For 8 films with (100) faces, the table gives the surface energy and work function as calculated with PBEsol in SIESTA.

\begin{tabular}{lrrrr}
\hline
crystal & crystal structure & film & surface energy (J/m²) & work function (eV) \\
\hline
NiPdGe2(100) & Pmn2\_1 & 7.1 Å & 1.572 & 4.5 \\
ZrAl3(100) & I4/mmm & 8.0 Å & 1.941 & 4.0 \\
TiNbO4(100) & Cmmm & 9.9 Å & 1.045 & 4.8 \\
Y3Ru(100) & Pnma & 3.6 Å & 1.341 & 2.0 \\
Zr2InNi2(100) & P4/mbm & 10.7 Å & 2.282 & 3.3 \\
LaAl3Cu(100) & I4mm & 4.3 Å & 1.533 & 3.7 \\
PdPtSi(100) & I-4m2 & 4.0 Å & 1.688 & 5.2 \\
Al5Cu3Ru2(100) & C2/m & 6.1 Å & 2.470 & 4.4 \\
\hline
\end{tabular}

The table places PdPtSi(100) at one end of the work function range, with 5.2 eV, and Y3Ru(100) at the other, with 2.0 eV. Across the table, work function and surface energy vary without a clear pattern between them.